This table collects the calculated mean nearest-neighbour distance, Fermi velocity and density of 9 crystals of space group P-6m2. SIESTA 5.4.2 serves for all calculations, which use LDA.

```
crystal  mean nearest-neighbour distance (Å)  mean Fermi velocity (×10⁵ m/s)  density (g/cm³)
PtIr3                                   2.69                            4.33            22.57
NiRh3                                   2.55                            2.88            12.07
AgAu2Sn                                 2.74                            8.18            12.40
RhRu3                                   2.61                            5.63            12.78
Mo2AlC                                  2.30                            3.64             7.54
TiWN2                                   2.13                            2.40            11.25
Fe2SeS                                  2.30                            2.29             7.27
Zr3Hf                                   3.10                            3.10             8.72
PtRu3                                   2.61                            5.08            15.25
```

With 22.57 g/cm³, PtIr3 reaches the highest density of the set. Fe2SeS marks the other end with 7.27 g/cm³. The Fermi velocity and the density follow a common trend: where the Fermi velocity is higher, the density is usually higher too. One exception is AgAu2Sn: its Fermi velocity is higher than that of PtIr3 (8.18 ×10⁵ m/s against 4.33 ×10⁵ m/s), yet its density is lower (12.40 g/cm³ against 22.57 g/cm³). We find a further counterexample in Mo2AlC and NiRh3. With 3.64 ×10⁵ m/s, Mo2AlC has the higher Fermi velocity, while NiRh3 reaches 2.88 ×10⁵ m/s. The density of Mo2AlC, however, is lower, at 7.54 g/cm³ compared with 12.07 g/cm³ for NiRh3.